# Elemental crystals: maximum zone-centre phonon frequency without LO shift, density and volume per atom

For 10 elemental crystals, the maximum zone-centre phonon frequency without LO shift, density and volume per atom were calculated with SevenNet-l3i5 in SevenNet 0.13.0 and collected in the table below.

| crystal | max. phonon at Γ, no LO shift (cm⁻¹) | density (g/cm³) | volume per atom (Å³) |
|---|---|---|---|
| Sn (hcp) | 72.0 | 7.055 | 27.939 |
| Bi (R-3m) | 108.7 | 9.402 | 36.908 |
| Ti (hcp) | 111.1 | 4.577 | 17.366 |
| Ta (hcp) | 115.0 | 15.921 | 18.873 |
| Sb (R-3m) | 150.1 | 6.302 | 32.085 |
| Sn (diamond) | 152.9 | 5.353 | 36.825 |
| Ga (Cmce) | 181.7 | 5.687 | 20.359 |
| Ge (diamond) | 223.6 | 5.076 | 23.759 |
| Si (diamond) | 427.5 | 2.284 | 20.421 |
| C (P6_3/mmc) | 1413.3 | 3.488 | 5.718 |

The highest maximum zone-centre phonon frequency without LO shift was calculated for C, at 1413.3 cm⁻¹, and the lowest maximum zone-centre phonon frequency without LO shift for Sn (hcp), at 72.0 cm⁻¹. The table showed a tendency for crystals of higher density to have a lower maximum zone-centre phonon frequency without LO shift. Compared with Ti, Ga had a higher density, 5.687 g/cm³ against 4.577 g/cm³, but a higher maximum zone-centre phonon frequency without LO shift, 181.7 cm⁻¹ against 111.1 cm⁻¹, contrary to the tendency. Ta and Sn (hcp) likewise did not follow the tendency: with 15.921 g/cm³ against 7.055 g/cm³, Ta had the higher density, while its maximum zone-centre phonon frequency without LO shift was higher, at 115.0 cm⁻¹ against 72.0 cm⁻¹ for Sn (hcp).